Below are 17 crystals that contain nickel. Their density and mean nearest-neighbour distance come from calculations with PET-OMAD-S, run in UPET. Unlike the other columns, the mean atomic mass was not computed. It is simply read off from the formula.

```
crystal              density (g/cm³)  mean nearest-neighbour distance (Å)  mean atomic mass (u)
La7Ni3 (P6_3mc)                 7.23                                 2.82                 114.8
Ti2NiMo (Heusler)               7.40                                 2.63                  62.6
HfTiNi2Sn2 (P-4m2)              9.12                                 2.57                  96.9
Ni3Cu3Sn2 (P-6m2)               9.63                                 2.56                  75.5
NiCu4Ag2Pt (P4/mmm)            11.56                                 2.56                  90.5
HfTi3Ni4Sn4 (P-43m)             8.27                                 2.55                  86.0
SrNi2As2 (I4/mmm)               6.85                                 2.53                  71.0
Ni2Cu3 (C2/m)                   9.42                                 2.47                  61.6
Zn2Al3Ni5 (P4/mmm)              7.21                                 2.46                  50.5
AlNi (P-3m1)                    5.67                                 2.40                  42.8
AlNi2 (P-3m1)                   7.14                                 2.40                  48.1
Ni3PtSi4 (R3)                   8.34                                 2.37                  60.4
Ni5Ge3 (C2/c)                   8.88                                 2.36                  63.9
Hf2CoNi3Si4 (Cm)                8.87                                 2.36                  70.4
Ni4SiGe3 (Pm)                   7.81                                 2.31                  60.1
CoNiSi2 (Pmc2_1)                6.23                                 2.26                  43.4
NiO (rock salt)                 7.20                                 2.05                  37.3
```

Of all the crystals here, La7Ni3 has the largest mean nearest-neighbour distance, with 2.82 Å. The smallest mean nearest-neighbour distance is found for NiO, with 2.05 Å. For most crystals here, the mean nearest-neighbour distance and the mean atomic mass change in the same direction. A larger mean nearest-neighbour distance usually comes with a higher mean atomic mass. Zn2Al3Ni5 and Ni5Ge3 go against this tendency. Zn2Al3Ni5 has the larger mean nearest-neighbour distance of the two (2.46 Å and 2.36 Å), but its mean atomic mass of 50.5 u is lower than that of Ni5Ge3, which is 63.9 u.